Below are 13 crystals that contain sulfur. The columns give their band gaps. These values come from PBE calculations in GPAW. The structures used here come from a relaxation with PBEsol. The mean atomic mass is not a calculated result. It follows from the formula.

```
crystal      structure  band gap (eV)  mean atomic mass (u)
Na6CS            P-6m2           0.00                 22.75
MgAl2S4         spinel           2.55                 29.50
SiS2            P3_221           2.34                 30.74
Na5AlSe2S2        P2_1           2.44                 36.40
CrS2              Pnnm           0.00                 38.71
MnS2              Pnnm           0.00                 39.69
Li2TaNbS6          R-3           0.00                 48.01
Li2BiSbS6          R-3           0.00                 53.70
Sc2PbS4           Pnma           1.59                 60.76
BeHgS2             R3m           0.97                 68.43
Mg3HgTe2S2        P3m1           0.28                 74.10
Sn6SeS5          P-3m1           0.00                 79.29
Zn2Cd3Te2S3         Cm           0.70                 81.94
```

There is no clear trend of the band gap with the mean atomic mass in this table.